### Calculated volume per atom and density of crystals with the zinc-blende structure

For this report, the volume per atom and density of 9 crystals with the zinc-blende structure were calculated with rev-vdW-DF2 using CP2K, and the results are collected in the following table. Unlike the other columns, the mean atomic mass was not calculated but taken from the formula of each crystal.

| crystal | volume per atom (Å³) | mean atomic mass (u) | density (g/cm³) |
|---|---|---|---|
| ZnTe | 29.530 | 96 | 5.4 |
| BSb | 18.474 | 66 | 6.0 |
| HfGe | 28.183 | 126 | 7.4 |
| InSb | 36.596 | 118 | 5.4 |
| InP | 26.377 | 73 | 4.6 |
| BP | 11.652 | 21 | 3.0 |
| NbC | 14.208 | 52 | 6.1 |
| CuBr | 23.025 | 72 | 5.2 |
| TaGe | 24.934 | 127 | 8.4 |

In most cases, the crystals with a higher mean atomic mass are also the ones whose volume per atom is larger, so the two properties tend to rise together. Not all crystals fit this pattern, as the case of TaGe and ZnTe shows: the mean atomic mass of TaGe is higher (127 u against 96 u), while its volume per atom is smaller (24.934 Å³ against 29.530 Å³). The volume per atom ranges from 11.652 Å³ for BP, which has the smallest volume per atom, up to 36.596 Å³ for InSb, which has the largest volume per atom.